The table covers 12 crystals that contain silicon. Its columns give the volumes per atom, as calculated with BLYP in VASP. The mean atomic mass depends only on the formula. The calculations do not affect it.

\begin{tabular}{lrr}
\hline
crystal & mean atomic mass (u) & volume per atom (Å³) \\
\hline
SiO2 (P6\_422) & 20.03 & 14.2 \\
SiO2 (P4\_12\_12) & 20.03 & 16.0 \\
SiO2 (I4/mmm) & 20.03 & 18.0 \\
SiO2 (Imma) & 20.03 & 19.2 \\
Si3N4 (P-43m) & 20.04 & 10.3 \\
TiSi2 (Fddd) & 34.68 & 15.0 \\
TiSi2 (Immm) & 34.68 & 15.1 \\
MoSi2 (P6\_222) & 50.71 & 14.2 \\
Ni3Si (Cu3Au type) & 51.04 & 11.3 \\
HfIn4SiO6 (P1) & 63.49 & 21.9 \\
HfIn4SiO6 (C2) & 63.49 & 16.4 \\
WSi2 (I4/mmm) & 80.00 & 14.4 \\
\hline
\end{tabular}

Knowing the mean atomic mass of a crystal in this table says little about its volume per atom. The table holds 6 crystals that contain oxygen. The mean volume per atom is 17.6 Å³ for these and 13.4 Å³ for the rest.